## Substitution energy and maximum atomic spin moment across point defects in crystals that contain germanium

Let's start with the table. It has 7 point defects in crystals that contain germanium, and the substitution energy and maximum atomic spin moment for each come from calculations with r2SCAN in the unnamed code.

```
crystal   crystal structure                      defect  substitution energy (eV)  max. spin moment of an atom (μB)
In2Ge2O7               C2/m  Bi-doped, cell of 33 atoms                      4.09                             0.255
Ge3N4                P6_3/m  Au-doped, cell of 42 atoms                      7.16                             0.299
MgGeN2                 R-3m   C-doped, cell of 28 atoms                      3.79                             0.349
BaGeB2O6                R-3   N-doped, cell of 40 atoms                      4.81                             0.507
GeO2               P4_2/mnm   N-doped, cell of 24 atoms                      4.36                             0.666
GeNi2O4              spinel  Br-doped, cell of 28 atoms                      5.08                             1.669
Fe2Co3Ge              P-3m1  Ni-doped, cell of 36 atoms                      0.63                             3.177
```

Knowing the substitution energy of a crystal in this table doesn't really tell you much about its maximum atomic spin moment. For substitution energy, the two ends are Au-doped Ge3N4 at 7.16 eV and Ni-doped Fe2Co3Ge at 0.63 eV.

So the defects are taken as neutral, and each energy refers to atoms being exchanged with the pure elements.